Listed below are 8 point defects in crystals that contain oxygen together with their gap between filled and empty levels and maximum atomic spin moment. Each value comes from a calculation with PW91 in SIESTA 5.4.2. Structural relaxation was done in advance with PBE, and these calculations start from the relaxed structures.

```
crystal    crystal structure                                      defect  gap between filled and empty levels (eV)  max. spin moment of an atom (μB)
Ta2O5                   Cmmm                  Mo-doped, cell of 28 atoms                                      0.47                              0.74
ZnO                rock salt                Zn vacancy, cell of 31 atoms                                      0.00                              0.14
MgZn2O3                 P3m1                                     5.56% N                                      0.00                              0.67
BiFeO3                   R3c                  Pb-doped, cell of 30 atoms                                      0.36                              3.84
Mg2TiGeO6                 R3                   F-doped, cell of 40 atoms                                      0.04                              0.45
La2O3                 P6/mmm                   N-doped, cell of 30 atoms                                      0.62                              0.88
Li2TaNbO6                 R3  Li vacancy (site 2 of 2), cell of 39 atoms                                      0.00                              0.13
LuBi2ClO4             P4/mmm                                      25% Ti                                      0.17                              0.84
```

The gap between filled and empty levels and the maximum atomic spin moment mostly move in the same direction. A crystal with a larger gap between filled and empty levels usually also has a larger maximum atomic spin moment. Comparing Mo-doped Ta2O5 with Pb-doped BiFeO3 shows an exception. The gap between filled and empty levels of Mo-doped Ta2O5 is larger (0.47 eV against 0.36 eV), while its maximum atomic spin moment is smaller (0.74 μB against 3.84 μB).